For 13 crystals of space group P2_1/m that contain oxygen, the table gives the band gaps. The calculations used LAK as implemented in VASP. The crystal structures had been relaxed beforehand with PBE. The column for mean atomic mass is derived from the formula alone.

```
crystal,mean atomic mass (u),band gap (eV)
Ni2TeO,65,0.00
HfSnO4,60,3.22
PbSO3,57,3.76
ZrHfO4,56,4.90
MgSn2O3,52,1.56
HfTiO4,48,3.83
WMoO6,47,0.56
Ag2CO3,46,0.91
SrSO3,34,5.06
CsPH2O4,29,5.40
Li4H3IO3,19,4.75
Li4H3BrO3,14,5.01
Li4H3ClO3,10,5.11
```

The band gap ranges from 0.00 eV for Ni2TeO to 5.40 eV for CsPH2O4. Crystals with a larger band gap mostly have a lower mean atomic mass. The tendency does not hold for PbSO3 and WMoO6. Although the band gap of PbSO3 is larger (3.76 eV against 0.56 eV), its mean atomic mass is higher (57 u against 47 u). Averaged over the 4 crystals that contain hydrogen, the band gap is 5.07 eV. The other crystals average 2.64 eV.